### Point defects in crystals that contain boron: gap between filled and empty levels and distance to the site's neighbours

The values in the following table are gap between filled and empty levels and distance to the site's neighbours for 12 point defects in crystals that contain boron, all computed with r2SCAN+rVV10 in the unnamed plane-wave code.

```json
[
  {"crystal": "CuBSe2", "crystal structure": "I-42d", "defect": "Cd-doped, cell of 40 atoms", "gap between filled and empty levels (eV)": 0.00, "mean distance to neighbours (Å)": 2.572},
  {"crystal": "AlBAs2", "crystal structure": "P-4m2", "defect": "25% Si", "gap between filled and empty levels (eV)": 0.00, "mean distance to neighbours (Å)": 2.372},
  {"crystal": "Ga3B4P7", "crystal structure": "I-4m2", "defect": "16.7% Ge", "gap between filled and empty levels (eV)": 0.00, "mean distance to neighbours (Å)": 2.301},
  {"crystal": "AlInB2P4", "crystal structure": "Amm2", "defect": "Si-doped, cell of 32 atoms", "gap between filled and empty levels (eV)": 0.00, "mean distance to neighbours (Å)": 2.272},
  {"crystal": "AlBN2", "crystal structure": "Pmc2_1", "defect": "Pb-doped, cell of 32 atoms", "gap between filled and empty levels (eV)": 0.41, "mean distance to neighbours (Å)": 2.174},
  {"crystal": "AlBPN", "crystal structure": "P-6m2", "defect": "Pb-doped, cell of 36 atoms", "gap between filled and empty levels (eV)": 0.00, "mean distance to neighbours (Å)": 2.103},
  {"crystal": "B", "crystal structure": "R-3m", "defect": "Mn-doped, cell of 48 atoms", "gap between filled and empty levels (eV)": 0.58, "mean distance to neighbours (Å)": 2.080},
  {"crystal": "AgBC4N4", "crystal structure": "P-43m", "defect": "Ga-doped, cell of 40 atoms", "gap between filled and empty levels (eV)": 4.42, "mean distance to neighbours (Å)": 1.944},
  {"crystal": "BaGeB2O6", "crystal structure": "R-3", "defect": "S-doped, cell of 40 atoms", "gap between filled and empty levels (eV)": 4.07, "mean distance to neighbours (Å)": 1.820},
  {"crystal": "BN", "crystal structure": "wurtzite", "defect": "C-doped, cell of 72 atoms", "gap between filled and empty levels (eV)": 0.00, "mean distance to neighbours (Å)": 1.575},
  {"crystal": "BP", "crystal structure": "R3m", "defect": "C-doped, cell of 50 atoms", "gap between filled and empty levels (eV)": 0.00, "mean distance to neighbours (Å)": 1.552},
  {"crystal": "AlB2PN2", "crystal structure": "Cm", "defect": "12.5% O", "gap between filled and empty levels (eV)": 0.00, "mean distance to neighbours (Å)": 1.422}
]
```

Cd-doped CuBSe2 has the largest distance to the site's neighbours here, at 2.572 Å, and AlB2PN2 with 12.5% O the smallest, at 1.422 Å. Knowing the gap between filled and empty levels of a crystal here says little about its distance to the site's neighbours.